I have now computed maximum atomic spin moment and band gap on the k-point mesh for 7 crystals that contain oxygen with PBE+U, running VASP 6.6.1, and the results are collected in the following table. A gap below 0.1 eV counts as zero. Unlike the other columns, the mean atomic mass needs no calculation beyond the formula.

```
crystal,max. spin moment of an atom (μB),mean atomic mass (u),gap on the k-point mesh (eV)
Sr4In2Co2O9 (Fmmm),2.5,49.5,1.83
Li4MnTeO6 (C2),4.6,25.5,1.66
KBaVO3 (Cmce),1.8,45.9,1.59
Na8Li6Fe2O9 (P1),3.7,19.2,1.33
CsNb2CoO7 (Pmc2_1),3.0,44.5,1.07
Mg2CrAsO6 (Cmcm),2.9,27.2,1.03
Sr5V2InO10 (I4/mmm),1.5,45.3,0.00
```

- Li4MnTeO6 comes out with the largest maximum atomic spin moment in the table, 4.6 μB, while the smallest maximum atomic spin moment, 1.5 μB, belongs to Sr5V2InO10.
- I see a general tendency for a higher mean atomic mass to go with a smaller maximum atomic spin moment.
- The trend does not hold for Sr4In2Co2O9 and Sr5V2InO10. Although the mean atomic mass of Sr4In2Co2O9 is higher (49.5 u compared with 45.3 u), its maximum atomic spin moment of 2.5 μB is larger than the 1.5 μB of Sr5V2InO10.
- I compared CsNb2CoO7 and Sr5V2InO10, whose mean atomic mass is almost the same at 44.5 u and 45.3 u. Their maximum atomic spin moment, however, is clearly different, 3.0 μB for the first and 1.5 μB for the second.